The 11 crystals of the Cu3Au type below are listed with their elastic constant C44, longitudinal speed of sound, bulk modulus and volume per atom, computed by SevenNet-0 in SevenNet 0.13.0.

| crystal | C44 (GPa) | longitudinal speed of sound (km/s) | bulk modulus (GPa) | volume per atom (Å³) |
|---|---|---|---|---|
| YAl3 | 41.34 | 5.708 | 77 | 19.376 |
| MnPd3 | 59.53 | 3.718 | 92 | 15.220 |
| MnCo3 | 82.86 | 4.596 | 113 | 10.517 |
| CrAu3 | 0.62 | 2.863 | 120 | 17.449 |
| NbZn3 | 33.69 | 4.770 | 133 | 15.376 |
| NiCu3 | 54.40 | 4.810 | 151 | 11.572 |
| Ni3Sn | 63.59 | 5.073 | 172 | 12.949 |
| ScPt3 | 41.49 | 3.768 | 175 | 16.100 |
| Ni3Cu | 90.85 | 5.426 | 183 | 10.988 |
| MnPt3 | 51.44 | 3.999 | 222 | 15.223 |
| TiPt3 | 63.58 | 4.275 | 235 | 15.443 |

No crystal in the table exceeds YAl3 in volume per atom (19.376 Å³), and none falls below MnCo3 (10.517 Å³). Crystals with a larger volume per atom tend to have a lower elastic constant C44. A deviation: ScPt3 has volume per atom 16.100 Å³ and elastic constant C44 41.49 GPa, while NbZn3 has volume per atom 15.376 Å³ and elastic constant C44 33.69 GPa. Although the volume per atom of ScPt3 is larger, its elastic constant C44 is higher. The 3 crystals that contain nickel have a mean volume per atom of 11.836 Å³, the remaining ones 15.588 Å³.